### Crystals of two elements: density and volume per atom

This table gives calculated values of the density and volume per atom for 12 crystals of two elements. The calculations were carried out with PBEsol+D4 in VASP 6.6.1. The column for mean atomic mass comes from the chemical formula alone and not from the calculations.

```
crystal   structure  density (g/cm³)  volume per atom (Å³)  mean atomic mass (u)
YSb       rock salt              6.2                 28.11                 105.3
CdSe       wurtzite              5.7                 27.75                  95.7
CaCl2        rutile              2.2                 27.33                  37.0
NaCl      rock salt              2.2                 21.69                  29.2
MoS2            R3m              5.3                 16.68                  53.4
ScGa3    Cu3Au type              6.6                 16.05                  63.5
HfRu3    Cu3Au type             13.6                 14.66                 120.4
TaSi2        P6_222              9.3                 14.13                  79.0
TaN           P-62m             14.5                 11.15                  97.5
TaN       NiAs type             15.4                 10.53                  97.5
CuO            C2/c              6.3                 10.52                  39.8
GaN       rock salt              7.5                  9.23                  41.9
```

A larger volume per atom usually goes together with a lower density in this table. The comparison of HfRu3 with CuO runs against this pattern. Although HfRu3 has a larger volume per atom (14.66 Å³ versus 10.52 Å³), its density of 13.6 g/cm³ is higher than that of CuO (6.3 g/cm³). Density depends on both atomic mass and volume per atom. For HfRu3, the mean atomic mass of 120.4 u, compared with 39.8 u for CuO, more than offsets its larger volume per atom, so HfRu3 is the denser crystal.